Crystals with the rock-salt structure: volume per atom and shortest interatomic distance

The table below lists the volume per atom and shortest interatomic distance of 17 crystals with the rock-salt structure, calculated with PBEsol in the unnamed plane-wave code.

| crystal | volume per atom (Å³) | shortest distance (Å) |
|---|---|---|
| NaI | 32.8 | 3.201 |
| BaS | 31.7 | 3.166 |
| InSb | 27.5 | 3.017 |
| NaBr | 26.0 | 2.964 |
| YSi | 23.7 | 2.872 |
| SnAs | 23.3 | 2.857 |
| GaSb | 23.1 | 2.848 |
| NaCl | 22.0 | 2.801 |
| CaO | 13.5 | 2.384 |
| NaF | 12.4 | 2.315 |
| HfC | 12.2 | 2.304 |
| BeS | 12.1 | 2.295 |
| HfN | 11.4 | 2.251 |
| NbC | 11.0 | 2.225 |
| TaN | 10.5 | 2.188 |
| FeO | 9.6 | 2.123 |
| MgO | 9.3 | 2.107 |

Among these crystals, the largest volume per atom belongs to NaI, at 32.8 Å³, and the smallest to MgO, at 9.3 Å³. In this table, shortest interatomic distance and volume per atom put the crystals in the same order throughout. A mean volume per atom of 10.8 Å³ holds for the 3 crystals that contain oxygen, against 20.0 Å³ for all others.